Calculated distance to the site's neighbours and change in volume per atom for point defects in crystals that contain zinc

Below are distance to the site's neighbours and change in volume per atom of 14 point defects in crystals that contain zinc. All values come from SevenNet-0 calculations run in SevenNet.

<table>
<tr><th>crystal</th><th>crystal structure</th><th>defect</th><th>mean distance to neighbours (Å)</th><th>change in volume (%)</th></tr>
<tr><td>ZrZnF6</td><td>Fm-3m</td><td>16.7% O</td><td>2.0312</td><td>1.0</td></tr>
<tr><td>Mg3Zn2CdO6</td><td>P3m1</td><td>Fe-doped, cell of 36 atoms</td><td>2.0544</td><td>0.3</td></tr>
<tr><td>ZnSiN2</td><td>Pna2_1</td><td>Cu-doped, cell of 32 atoms</td><td>2.0726</td><td>-0.3</td></tr>
<tr><td>MgZn2CdO4</td><td>Pm</td><td>12.5% In</td><td>2.1057</td><td>2.6</td></tr>
<tr><td>ZnO</td><td>P4_2/mnm</td><td>In-doped, cell of 32 atoms</td><td>2.1246</td><td>2.4</td></tr>
<tr><td>ZnSiO3</td><td>Imm2</td><td>P-doped, cell of 50 atoms</td><td>2.2346</td><td>2.1</td></tr>
<tr><td>Zn5SeS4</td><td>R3m</td><td>Ga-doped, cell of 30 atoms</td><td>2.3957</td><td>0.5</td></tr>
<tr><td>Zn2CdS3</td><td>P3m1</td><td>8.33% As</td><td>2.4762</td><td>1.2</td></tr>
<tr><td>MgZn3Hg2Te6</td><td>Cm</td><td>16.7% As</td><td>2.5742</td><td>-3.3</td></tr>
<tr><td>RbZn4As3</td><td>P4/mmm</td><td>6.25% Ga</td><td>2.6071</td><td>0.1</td></tr>
<tr><td>ZnBe4Pd</td><td>F-43m</td><td>Al-doped, cell of 24 atoms</td><td>2.6076</td><td>0.5</td></tr>
<tr><td>Zn3TeSeS</td><td>P3m1</td><td>Cl-doped, cell of 36 atoms</td><td>2.7125</td><td>1.7</td></tr>
<tr><td>Mg2ZnCdTe4</td><td>Cm</td><td>Sb-doped, cell of 32 atoms</td><td>2.7293</td><td>0.1</td></tr>
<tr><td>ZnSnSb2</td><td>I-42d</td><td>25% Ag</td><td>2.7554</td><td>1.3</td></tr>
</table>

The change in volume per atom ranges from -3.3 % for MgZn3Hg2Te6 with 16.7% As to 2.6 % for MgZn2CdO4 with 12.5% In. This table shows no consistent relation between the change in volume per atom and the distance to the site's neighbours. Crystals that contain oxygen, 4 in all, show a mean change in volume per atom of 1.9 %. For the others the mean is 0.3 %.